For 18 crystals of space group P4/m, the formation energies given in the table were obtained from PBEsol calculations performed with Quantum ESPRESSO. The column of mean atomic masses is derived from the formulas and is not a result of the calculations.

```
crystal,mean atomic mass (u),formation energy (eV/atom)
Al5PtRh4,74,-1.054
Ta2In3,141,0.229
Sr2ZrNbO6,46,-3.147
Cs2BaSnI6,128,-1.479
Cs4IClF2,91,-2.204
Cs2ZnSnI6,121,-1.093
Sr4ZrHf3O12,58,-3.461
Sr4Zr3HfO12,50,-3.415
Sr4ZrHf2TiO12,52,-3.384
Al5CoRh4,61,-0.981
Ta2Al3,89,-0.236
HfTi5Sn4,89,-0.328
Sr2HfPbO6,66,-2.621
Al5Rh4Ir,74,-1.059
Ta2Ga3,114,-0.188
Na2TaNbO6,42,-2.637
Cs2GeSnI6,122,-1.073
ZrNbPb2O6,69,-2.288
```

A higher mean atomic mass is mostly found in crystals whose formation energy is also higher. For Al5CoRh4 and Cs4IClF2 the tendency does not hold. With -0.981 eV/atom, the formation energy of Al5CoRh4 is higher than the -2.204 eV/atom of Cs4IClF2, yet its mean atomic mass, 61 u, is lower than 91 u. A further exception concerns Ta2Al3 and Cs2BaSnI6: although Ta2Al3 has the higher formation energy (-0.236 eV/atom against -1.479 eV/atom), its mean atomic mass of 89 u is lower than the 128 u found for Cs2BaSnI6. A mean formation energy of -2.993 eV/atom is found for the 7 crystals that contain oxygen, against -0.861 eV/atom for the remaining crystals.